### Computed maximum atomic spin moment and lattice parameter a across crystals of space group Imma

Here are 11 crystals of space group Imma, with their maximum atomic spin moment and lattice parameter a as calculated with PBE+U using VASP.

```
crystal	max. spin moment of an atom (μB)	a (Å)
CrCuSbO4	2.95	6.090
CsNiPtF5	1.83	6.739
MgTl2NiF7	1.83	7.411
MnZnAg2F7	3.85	7.422
Cr2Te2O7	3.82	7.465
NaSrCo2F7	2.79	7.474
CsScFeF6	3.78	7.512
NaNiHg2F7	1.85	7.520
Li2ScCoF7	2.78	7.537
VCoCu2F7	2.80	7.573
RbCrHgF6	2.90	7.597
```

RbCrHgF6 tops the list for lattice parameter a with 7.597 Å, while CrCuSbO4 comes last with 6.090 Å. As for maximum atomic spin moment and lattice parameter a, the table gives no sign that one tracks the other. CrCuSbO4 and RbCrHgF6 have nearly the same maximum atomic spin moment, 2.95 μB and 2.90 μB, but clearly different lattice parameters a: 6.090 Å and 7.597 Å.

Some of these crystals exist only on paper, and calculations of this kind cannot show which of them can be made.